Crystals of space group C2: bulk modulus and volume per atom

We calculate the bulk modulus and volume per atom of 12 crystals of space group C2 with SevenNet-l3i5 in SevenNet, and the following table reports the results. Unlike the other columns, the mean atomic mass requires no calculation, since the formula determines it.

| crystal | mean atomic mass (u) | bulk modulus (GPa) | volume per atom (Å³) |
|---|---|---|---|
| Hf3Si2Ge2SnO16 | 46 | 209.1 | 10.29 |
| LuYSi2O7 | 39 | 144.7 | 13.04 |
| Ga3In2N5 | 51 | 152.3 | 13.38 |
| MgZnHg2Se4 | 101 | 44.6 | 28.04 |
| YSc4GaN6 | 35 | 194.2 | 11.90 |
| Ga3In2Sb5 | 105 | 31.1 | 32.30 |
| Ga3In2P5 | 59 | 63.0 | 22.95 |
| Sc4Se2SO3 | 42 | 97.1 | 17.02 |
| Ta3Si5Ge | 84 | 160.8 | 14.97 |
| Ga3In2As5 | 81 | 53.5 | 26.04 |
| VSn3Se2S6 | 63 | 33.5 | 24.31 |
| GeC3O8 | 20 | 82.7 | 9.38 |

The bulk modulus and the volume per atom largely run against each other: where the bulk modulus is higher, the volume per atom is usually smaller. Ta3Si5Ge and GeC3O8 depart from the trend. With a bulk modulus of 160.8 GPa, Ta3Si5Ge exceeds GeC3O8 (82.7 GPa), yet the volume per atom of Ta3Si5Ge, 14.97 Å³, is larger than that of GeC3O8, 9.38 Å³.

Averaged over the 3 crystals that contain silicon, the bulk modulus is 171.5 GPa. For the rest of the table it is 83.6 GPa. Among these crystals, Hf3Si2Ge2SnO16 has the highest bulk modulus, 209.1 GPa, and Ga3In2Sb5 the lowest, 31.1 GPa.

Such calculations do not establish that all of these crystals can be made, and some of them have so far appeared only on paper.